## Calculated mean nearest-neighbour distance, bulk modulus, longitudinal speed of sound and shear modulus for crystals with the rock-salt structure

For 7 crystals with the rock-salt structure, the mean nearest-neighbour distance, bulk modulus, longitudinal speed of sound and shear modulus were computed at the MACE-MPA-0 level with MACE 0.3.16. The table gives the results.

| crystal | mean nearest-neighbour distance (Å) | bulk modulus (GPa) | longitudinal speed of sound (km/s) | shear modulus (GPa) |
|---|---|---|---|---|
| LaSb | 3.282 | 49.7 | 3.869 | 31 |
| ScS | 2.602 | 105.2 | 7.199 | 62 |
| PdS | 2.532 | 112.9 | 4.579 | 27 |
| NaH | 2.431 | 23.1 | 5.699 | 16 |
| AuS | 2.636 | 109.0 | 3.699 | 25 |
| EuS | 2.929 | 52.4 | 4.098 | 37 |
| GdS | 2.810 | 78.3 | 4.444 | 46 |

As the mean nearest-neighbour distance grows, the longitudinal speed of sound tends to fall, though not in every case. An exception appears between EuS (mean nearest-neighbour distance 2.929 Å, longitudinal speed of sound 4.098 km/s) and AuS (mean nearest-neighbour distance 2.636 Å, longitudinal speed of sound 3.699 km/s). The mean nearest-neighbour distance is larger for EuS, but its longitudinal speed of sound is higher.